This table holds the heat capacity at 300 K and birefringence for 6 crystals that contain oxygen. None of it is measured: the numbers were computed with PBEsol, using VASP 6.6.1.

| crystal | structure | isobaric heat capacity at 300 K (J/(K·mol of atoms)) | birefringence, extraordinary less ordinary index |
|---|---|---|---|
| BPO4 | I-4 | 13.30 | 0.007 |
| HfSiO4 | I4_1/amd | 16.84 | 0.058 |
| LiTaO3 | R3c | 19.28 | 0.033 |
| Ba2NbAlO6 | Fm-3m | 20.04 | 0.000 |
| ScAgO2 | P6_3/mmc | 20.25 | -0.127 |
| Rb2IBrO6 | R3m | 22.10 | -0.149 |

Where the birefringence is higher, the heat capacity at 300 K is usually lower. An exception to watch for is HfSiO4. Its birefringence of 0.058 is above the 0.007 of BPO4, and still its heat capacity at 300 K (16.84 J/(K·mol of atoms)) is higher than that of BPO4 (13.30 J/(K·mol of atoms)). The highest birefringence belongs to HfSiO4, with 0.058, and the lowest birefringence to Rb2IBrO6, with -0.149.